This table holds calculated band gap and effective electron mass for 7 crystals that contain rubidium. The method was r2SCAN+D3(BJ), and the program VASP. Structural relaxation had been carried out earlier with PBE, not with the method of these calculations. The mean atomic mass in the table is not a result of the calculations. It follows directly from the chemical formula.

```
crystal   structure  mean atomic mass (u)  band gap (eV)  electron mass (mₑ)
RbLi3O2       P-3m1                  23.0            2.3               0.530
RbAu3O2       P-3m1                 118.1            2.1               1.214
Rb5NaSe3      P-62m                  76.4            1.5               0.306
RbAg3O2       P-3m1                  73.5            1.5               1.437
Rb5AgSe3      P-62m                  85.8            1.2               0.301
Rb5AuSe3      P-62m                  95.7            0.9               0.297
Rb5CuSe3      P-62m                  80.9            0.6               0.285
```

The largest band gap in the table is that of RbLi3O2, at 2.3 eV, and the smallest is that of Rb5CuSe3, at 0.6 eV. As a tendency, the crystals whose effective electron mass is larger also show a larger band gap. RbAg3O2 and RbLi3O2 do not follow the tendency. The effective electron mass is 1.437 mₑ for RbAg3O2 and 0.530 mₑ for RbLi3O2, so larger for RbAg3O2, while the band gap of RbAg3O2 (1.5 eV) is smaller than that of RbLi3O2 (2.3 eV).